The table below lists 7 crystals of space group P-42m that contain mercury together with their lattice parameter a and formation energy, all of which were calculated with PBE in VASP.

| crystal | a (Å) | formation energy (eV/atom) |
|---|---|---|
| Al2HgS4 | 5.25 | −0.802 |
| Ga2HgS4 | 5.28 | −0.521 |
| In2HgS4 | 5.65 | −0.438 |
| Li8MgCo4Hg3 | 5.82 | 0.100 |
| CaCdHg6S8 | 6.03 | −0.402 |
| Cu2HgI4 | 6.17 | −0.339 |
| Li2HgI4 | 6.53 | −0.943 |

Comparing the lattice parameter a with the formation energy across the table, we find no consistent pattern connecting them. The formation energy ranges from −0.943 eV/atom for Li2HgI4 up to 0.100 eV/atom for Li8MgCo4Hg3, so these two crystals mark the lowest and the highest formation energy in the table.